### Data brief: work function and mean nearest-neighbour distance of films that contain titanium

The table lists work function and mean nearest-neighbour distance for 8 films that contain titanium. All values were calculated with r2SCAN in VASP 6.6.1.

| crystal | crystal structure | film | work function (eV) | mean nearest-neighbour distance (Å) |
|---|---|---|---|---|
| TiMo(010) | Cmmm | 4.6 Å | 4.68 | 2.64 |
| TiPdGe(10-10) | P-62m | 18.9 Å | 4.41 | 2.55 |
| TiSiGe(100) | Fdd2 | 3.7 Å | 4.03 | 2.48 |
| TiMoP2(010) | Imm2 | 6.6 Å | 4.38 | 2.44 |
| HfTiC(010) | Cmmm | 7.6 Å | 3.50 | 2.17 |
| Ti4VN5(001) | Immm | 22.2 Å | 3.04 | 2.07 |
| Ti3MoN2(100) | Imm2 | 8.3 Å | 3.59 | 2.02 |
| TiAlN2(11-20) | R-3m | 8.7 Å | 3.83 | 1.99 |

Sorting by mean nearest-neighbour distance roughly sorts by work function too. The crystals with a larger mean nearest-neighbour distance mostly show a larger work function. Compare HfTiC(010) with TiAlN2(11-20). The mean nearest-neighbour distance of HfTiC(010) is larger, at 2.17 Å against 1.99 Å. The work function of HfTiC(010) is smaller, at 3.50 eV against 3.83 eV. This breaks the trend. The largest mean nearest-neighbour distance belongs to TiMo(010), at 2.64 Å. The smallest belongs to TiAlN2(11-20), at 1.99 Å.